### Band gaps of crystals of two elements: calculated values

Calculations with HSE06@PBE in GPAW gave the band gaps shown below for 8 crystals of two elements. The crystal structures were relaxed beforehand with a different method, PBE. No calculation is needed for the mean atomic mass, which follows from the formula.

\begin{tabular}{lrr}
\hline
crystal & mean atomic mass (u) & band gap (eV) \\
\hline
KCl (P6\_3/mmc) & 37 & 5.971 \\
MgO (zinc blende) & 20 & 5.058 \\
SrH2 (Pnma) & 30 & 4.196 \\
BeSe (wurtzite) & 44 & 4.171 \\
HgF2 (fluorite) & 80 & 2.956 \\
CdS (P3m1) & 72 & 1.924 \\
HfS2 (Fd-3m) & 81 & 1.567 \\
WSe3 (P4/ncc) & 105 & 0.873 \\
\hline
\end{tabular}

Crystals with a higher mean atomic mass mostly have a smaller band gap. KCl departs from the tendency relative to MgO: a higher mean atomic mass (37 u against 20 u) with a larger band gap (5.971 eV against 5.058 eV). The band gap is largest for KCl, at 5.971 eV, and smallest for WSe3, at 0.873 eV.